This table covers 10 crystals of space group Imm2. Its columns give the maximum zone-centre phonon frequency without LO shift, transverse speed of sound and density. The numbers come from PET-OMAD-S calculations run in UPET 0.3.1. The average atomic mass is given for reference. It follows from the formula of each crystal.

| crystal | max. phonon at Γ, no LO shift (cm⁻¹) | transverse speed of sound (km/s) | density (g/cm³) | mean atomic mass (u) |
|---|---|---|---|---|
| ZrHf2CN2 | 622 | 3.7 | 11.45 | 81 |
| Ga3Sb2P | 340 | 2.5 | 5.29 | 81 |
| HfTa2Nb2C5 | 653 | 3.6 | 11.66 | 79 |
| In3BiTe4Se2 | 136 | 1.4 | 7.15 | 122 |
| Si3GeSn2 | 433 | 2.7 | 4.39 | 66 |
| SiGe5Pb4 | 308 | 1.5 | 6.92 | 122 |
| AlIn2SbAs2 | 324 | 2.2 | 5.15 | 88 |
| Si5Ge7Sn2 | 388 | 2.8 | 4.56 | 63 |
| Si2Ge3Sn | 387 | 2.7 | 4.65 | 65 |
| Zn3Hg2SeS4 | 302 | 2.0 | 6.05 | 80 |

The maximum zone-centre phonon frequency without LO shift and the transverse speed of sound tend to move together. Where the maximum zone-centre phonon frequency without LO shift is higher, the transverse speed of sound is usually higher too. A few crystals may not follow this. The trend has exceptions, and HfTa2Nb2C5 and ZrHf2CN2 are one example. HfTa2Nb2C5 has a higher maximum zone-centre phonon frequency without LO shift than ZrHf2CN2 (653 cm⁻¹ versus 622 cm⁻¹). Still, the transverse speed of sound of HfTa2Nb2C5 is lower (3.6 km/s versus 3.7 km/s).

Calculations like these cannot tell us whether every one of these crystals can be made. Some of them exist only on paper.